Crystals that contain sulfur: effective hole mass and band gap

We calculate the effective hole mass and band gap of 6 crystals that contain sulfur. We use PBE+D3(BJ) and run the calculations in VASP. The table below shows the results. No calculation gives the mean atomic mass. We take it from the formula.

```
crystal            mean atomic mass (u)  hole mass (mₑ)  band gap (eV)
Ga6TeSe3S2 (P321)                 70.58            0.27           1.00
Ga7InS8 (P3m1)                    53.71            0.39           1.34
PtSn3Se3S5 (Pm)                   79.04            0.57           0.43
Hf3SnSe5S3 (P3m1)                 95.43            0.66           0.47
W3MoS8 (P-6m2)                    75.33            0.67           0.83
WMo3Se4S4 (Pm)                    76.32            0.83           0.74
```

The band gap ranges from 0.43 eV for PtSn3Se3S5 to 1.34 eV for Ga7InS8. The band gap and the mean atomic mass tend to move in opposite directions. A larger band gap usually goes with a lower mean atomic mass. An exception is Hf3SnSe5S3 against PtSn3Se3S5: Hf3SnSe5S3 has the larger band gap of the two (0.47 eV against 0.43 eV), yet its mean atomic mass of 95.43 u is higher than that of PtSn3Se3S5 (79.04 u).